Gap between filled and empty levels, outward shift of the neighbours, maximum shift of a host atom and defect formation energy of point defects in crystals that contain selenium

This table holds calculated gap between filled and empty levels, outward shift of the neighbours, maximum shift of a host atom and defect formation energy for 15 point defects in crystals that contain selenium. The method was PBE+D3(BJ), run in VASP 6.6.1.

```
crystal     crystal structure                                                                      defect  gap between filled and empty levels (eV)  mean outward shift of neighbours (Å)  max. shift of a host atom (Å)  defect formation energy (eV)
Hf2TeSe3               P2_1/m                                 Hf vacancy (next to 6 Se), cell of 23 atoms                                     0.000                                  -0.3                            1.9                          6.11
Sb2SeSI2               Pmn2_1                                   I vacancy (site 1 of 2), cell of 23 atoms                                     0.000                                  -0.2                            0.2                          2.26
TiSn2Se6                P-3m1                                                Ti vacancy, cell of 35 atoms                                     0.000                                  -0.1                            0.6                          4.68
WMoTeSe3                 P3m1                                  Se vacancy (site 1 of 3), cell of 23 atoms                                     0.280                                  -0.1                            0.1                          3.45
WSe2                 P6_3/mmc      Se vacancy, +0.8% biaxial strain in the (0001) plane, cell of 23 atoms                                     0.462                                  -0.1                            0.1                          3.34
W3MoSe4S4                Pmm2                         Se vacancy (next to 1 Mo and 2 W), cell of 23 atoms                                     0.611                                  -0.1                            0.1                          2.87
W4Se7S                   P3m1                            S-on-Se antisite (site 6 of 7), cell of 36 atoms                                     0.757                                   0.0                            0.0                         -0.59
ZrHf2Se6                P-3m1                                         Hf-on-Zr antisite, cell of 36 atoms                                     0.149                                   0.0                            0.0                          0.02
W2Mo2Se3S5                 Pm                   Mo-on-W antisite (next to 4 S and 2 Se), cell of 24 atoms                                     0.783                                   0.0                            0.0                         -0.23
WMoSe4                  P-6m2  Mo-on-W antisite, +3% biaxial strain in the (0001) plane, cell of 24 atoms                                     0.629                                   0.0                            0.0                         -0.39
HfSnSe4                 P-3m1                                 Se vacancy (next to 3 Sn), cell of 23 atoms                                     0.178                                   0.0                            0.6                          1.39
Ga4TeSe2S                P3m1                                          Ga-on-S antisite, cell of 32 atoms                                     0.000                                   0.0                            0.1                          2.81
WMoSeS3                  P3m1                                         Se-on-Mo antisite, cell of 24 atoms                                     0.000                                   0.1                            0.2                          5.88
Hf2TiSe3S3               P3m1                                                Ti vacancy, cell of 35 atoms                                     0.258                                   0.2                            1.0                          5.29
HfSe2               CdI2 type      Se vacancy, +1.5% biaxial strain in the (0001) plane, cell of 26 atoms                                     0.000                                   0.3                            0.3                          1.53
```

Here gap between filled and empty levels and maximum shift of a host atom mostly move in opposite directions. A larger gap between filled and empty levels usually comes with a smaller maximum shift of a host atom. Compare the Ti vacancy in Hf2TiSe3S3 and the Ga-on-S antisite in Ga4TeSe2S. The Ti vacancy in Hf2TiSe3S3 has the larger gap between filled and empty levels, 0.258 eV against 0.000 eV. But its maximum shift of a host atom, 1.0 Å, is larger than the 0.1 Å of the Ga-on-S antisite in Ga4TeSe2S. 7 crystals in the table contain tungsten. Their mean gap between filled and empty levels is 0.503 eV. The rest average 0.073 eV.

We treat neutral defects only. Their energies refer to exchange of atoms with the pure elements.